Table of net spin moment per atom and volume per atom for crystals that contain hafnium

Using PBE+U as implemented in VASP, the net spin moment per atom and volume per atom of 9 crystals that contain hafnium were calculated. The results are shown below.

\begin{tabular}{lrrr}
\hline
crystal & structure & net moment per atom (μB) & volume per atom (Å³) \\
\hline
EuHfTlF7 & Cmcm & 0.70 & 18.6 \\
NaHfCrO4 & Pmc2\_1 & 0.43 & 11.6 \\
Hf2MnAu2F14 & C2/m & 0.26 & 15.7 \\
SrHfNi2O6 & R-3c & 0.20 & 14.1 \\
Hf4Ni3PbO12 & Pm & 0.10 & 12.1 \\
HfFeF7 & P2\_1/m & 0.00 & 14.5 \\
EuHf3Mn4Ge4 & Pm & 0.00 & 17.4 \\
Ba2HfCrO6 & I4/mmm & 0.00 & 13.5 \\
Hf3MnO4F6 & Fm-3m & 0.00 & 11.2 \\
\hline
\end{tabular}

No clear connection between the volume per atom and the net spin moment per atom can be seen among these crystals.